**Crystals of two elements: densities of states near the Fermi level**

For this exercise I calculated the densities of states near the Fermi level of 10 crystals of two elements with AM05, running ABINIT 10.8.3, and collected the results in the table below. The crystal structures come from an earlier relaxation with PBEsol. Unlike the other columns, the mean atomic mass needs no calculation beyond the formula.

| crystal | structure | mean atomic mass (u) | DOS within 0.2 eV of the Fermi level (states/eV per atom) |
|---|---|---|---|
| Al5Sn2 | I4/mmm | 53 | 0.441 |
| HfCl2 | fluorite | 83 | 1.273 |
| HfBr2 | fluorite | 113 | 1.505 |
| LaAl2 | cubic Laves | 64 | 0.638 |
| FeCo | CsCl type | 57 | 0.802 |
| GePb | I-4m2 | 140 | 0.503 |
| TiPd3 | I4/mmm | 92 | 0.544 |
| CaAl2 | cubic Laves | 31 | 0.454 |
| Si3C | P-4m2 | 24 | 0.141 |
| SiGe | I-4m2 | 50 | 0.362 |

- No crystal in the table has a density of states near the Fermi level above that of HfBr2 (1.505 states/eV per atom) or below that of Si3C (0.141 states/eV per atom).
- I see a tendency for density of states near the Fermi level and mean atomic mass to go up together, with some exceptions.
- Among the exceptions I count HfCl2 and GePb. Here the crystal with the higher density of states near the Fermi level, HfCl2 (1.273 states/eV per atom against 0.503 states/eV per atom), has the lower mean atomic mass (83 u against 140 u).